I computed the distance to the site's neighbours and change in volume per atom for 12 aluminium-doped crystals that contain germanium with PET-MAD-S 1.6, using UPET, and collect the results in the following table.

| crystal | crystal structure | defect | mean distance to neighbours (Å) | change in volume (%) |
|---|---|---|---|---|
| CdCu2GeSe4 | I-42m | Al-doped, cell of 32 atoms | 2.392 | -0.327 |
| Si5Ge9 | R3m | Al-doped, cell of 42 atoms | 2.435 | 0.220 |
| Si7Ge | R3m | Al-doped, cell of 32 atoms | 2.402 | 0.765 |
| Si5Ge | Cmc2_1 | Al-doped, cell of 36 atoms | 2.452 | 0.718 |
| Si3Ge7 | R3m | Al-doped, cell of 40 atoms | 2.439 | 0.539 |
| SiGe3 | R3m | Al-doped, cell of 64 atoms | 2.438 | 0.120 |
| Si5Ge2C3 | Cm | Al-doped, cell of 30 atoms | 2.087 | 0.926 |
| SiGe11 | Cm | Al-doped, cell of 24 atoms | 2.440 | 0.216 |
| Si5Ge3 | R3m | Al-doped, cell of 32 atoms | 2.414 | 0.637 |
| W3Si5Ge | Fmm2 | Al-doped, cell of 27 atoms | 2.649 | 0.539 |
| Pd6SiGe2 | P-6 | Al-doped, cell of 27 atoms | 2.535 | -0.264 |
| SiGe | wurtzite | Al-doped, cell of 36 atoms | 2.444 | 0.637 |

Among these crystals, the change in volume per atom of Al-doped Si5Ge2C3 is largest, at 0.926 %, while that of Al-doped CdCu2GeSe4 is smallest, at -0.327 %. Sorting the crystals by distance to the site's neighbours does not bring their change in volume per atom into any recognisable order. The distance to the site's neighbours is nearly the same for Al-doped SiGe3 and Al-doped SiGe (2.438 Å and 2.444 Å), yet their changes in volume per atom differ clearly: 0.120 % and 0.637 %.